**Maximum gap near the Fermi level and distance to the site's neighbours of point defects in crystals that contain oxygen**

For 11 point defects in crystals that contain oxygen, the maximum gap near the Fermi level and distance to the site's neighbours were calculated with PBE, using VASP. The results are given in the following table.

```
crystal    crystal structure                                                              defect  max. gap near the Fermi level (eV)  mean distance to neighbours (Å)
Zr3HfO8                P-42m                                           Y-doped, cell of 24 atoms                                 4.2                           2.2716
YNbSi2O8               I-4m2                                                              25% Ga                                 2.4                           1.8317
SrTiO3      cubic perovskite                                                              25% La                                 2.1                           2.7546
BaTiO3                  Cmm2   Zr-doped, +3% biaxial strain in the (110) plane, cell of 30 atoms                                 1.9                           1.9989
MgZnO2                  P3m1  La-doped, −1% biaxial strain in the (0001) plane, cell of 36 atoms                                 1.6                           2.2641
Ga3InO6                   Cm                                                            16.7% Si                                 1.6                           1.6738
MgGa4CdO8              F-43m                                                              25% Sn                                 1.5                           2.1584
MgZn2O3                 Imm2                                          Al-doped, cell of 30 atoms                                 1.5                           1.8119
Cu2O                   Pn-3m                                                               25% F                                 0.7                           2.2451
ZnO                 wurtzite                                                            5.56% Ga                                 0.6                           1.9073
AlInCu2O4               R-3m                                          Hg-doped, cell of 32 atoms                                 0.4                           2.2924
```

The largest distance to the site's neighbours in the table was found for SrTiO3 with 25% La (2.7546 Å), the smallest for Ga3InO6 with 16.7% Si (1.6738 Å). For these crystals, the maximum gap near the Fermi level was not a useful guide to the distance to the site's neighbours, as the two showed no clear relation.